Listed below are 19 crystals that contain tin together with their elastic constant C13 and shear modulus. The values come from PET-MAD-S 1.6 calculations performed in UPET.

| crystal | structure | C13 (GPa) | shear modulus (GPa) |
|---|---|---|---|
| ZnSnN2 | R3m | 69.6 | 64.3 |
| Si2Sn3C3 | P3m1 | 82.3 | 59.6 |
| Ti12GaIn2Sn | P-6m2 | 64.8 | 48.8 |
| Si4Ge7Sn | P3m1 | 29.4 | 41.4 |
| Si6SnPb | R3m | 36.7 | 37.6 |
| Si3Ge5Sn2 | I-4m2 | 46.6 | 35.8 |
| BeHgSn2As4 | I-4 | 46.4 | 31.5 |
| ZnSnTeSe | P4/mmm | 22.8 | 29.4 |
| Si7Ge2Sn7 | P3m1 | 34.7 | 28.4 |
| TiSn3S8 | R-3m | 23.0 | 28.1 |
| ZnCdSnPbAs4 | I-4 | 43.9 | 25.1 |
| Mg2GeSnAs4 | I-4 | 44.0 | 25.1 |
| Cd2Sn2Se3S | R3m | 44.5 | 24.1 |
| InCu2Au2Sn | I4mm | 88.3 | 22.7 |
| HgSnTeS | P4/mmm | 34.6 | 21.7 |
| InAg9SnBi | P3m1 | 57.9 | 16.5 |
| CsRbSnF6 | P3m1 | 16.4 | 14.3 |
| K2SnPbH6 | P4/mmm | 6.1 | 14.1 |
| LaPdRuSn2 | I-4m2 | 79.5 | 11.1 |

The highest elastic constant C13 in the table belongs to InCu2Au2Sn (88.3 GPa), and the lowest to K2SnPbH6 (6.1 GPa). The shear modulus and the elastic constant C13 appear to be unrelated for the crystals considered here. Of the crystals in the table, 3 contain indium. Their mean elastic constant C13 is 70.3 GPa, while that of the rest is 41.3 GPa.